For 13 point defects in crystals that contain selenium, the distance to the site's neighbours and substitution energy were calculated with PBE+D3(BJ) using VASP 6.6.1, and the results are given below.

```
crystal       crystal structure                                                               defect  mean distance to neighbours (Å)  substitution energy (eV)
Bi3Sb3Te5Se4                 Cm                                           Cl-doped, cell of 30 atoms                            3.178                     -0.34
Sn2Te2SeS                  P3m1                                           Bi-doped, cell of 24 atoms                            2.972                      0.05
Bi2Sb2Te5Se                  Cm                                           Sn-doped, cell of 30 atoms                            3.111                      0.06
Sn2TeSeS2                  P3m1                                           Sb-doped, cell of 24 atoms                            2.862                      0.09
Sb4Te5Se                   R-3m                                           Zn-doped, cell of 30 atoms                            2.896                      0.21
PtSnSeS3                     Pm                                           Ga-doped, cell of 24 atoms                            2.506                      0.25
Sn2SeS3                    P3m1                                            I-doped, cell of 24 atoms                            3.025                      0.34
Pt3Te2Se4                  P3m1                                            I-doped, cell of 36 atoms                            2.716                      0.55
In2SeS                    P-6m2                                           Te-doped, cell of 32 atoms                            2.800                      0.59
BiSbTe2Se                   R3m                                           As-doped, cell of 30 atoms                            2.803                      0.69
WMoSe2S2                   P3m1                                            P-doped, cell of 36 atoms                            2.403                      1.19
Hf4TeSe6S                    Pm                                            P-doped, cell of 24 atoms                            2.537                      1.72
Ga2SeS                   P6_3mc  P-doped, −1.5% biaxial strain in the (0001) plane, cell of 32 atoms                            2.307                      1.83
```

At the upper end of the range of distance to the site's neighbours lies Cl-doped Bi3Sb3Te5Se4 with 3.178 Å. At the lower end lies P-doped Ga2SeS with 2.307 Å. Crystals with a larger distance to the site's neighbours tend to have a lower substitution energy. An exception to this tendency is As-doped BiSbTe2Se: its distance to the site's neighbours is larger than that of Ga-doped PtSnSeS3 (2.803 Å against 2.506 Å), yet its substitution energy is higher (0.69 eV against 0.25 eV). Another exception is given by I-doped Sn2SeS3 and Sb-doped Sn2TeSeS2. Although the distance to the site's neighbours of I-doped Sn2SeS3 is larger than that of Sb-doped Sn2TeSeS2 (3.025 Å against 2.862 Å), the substitution energy of I-doped Sn2SeS3 is higher (0.34 eV against 0.09 eV). When the table is divided into the 3 crystals that contain bismuth and the rest, mean values of the distance to the site's neighbours of 3.031 Å and 2.702 Å are found.

Neutral defects are considered, with energies referenced to the pure elements for the atoms exchanged.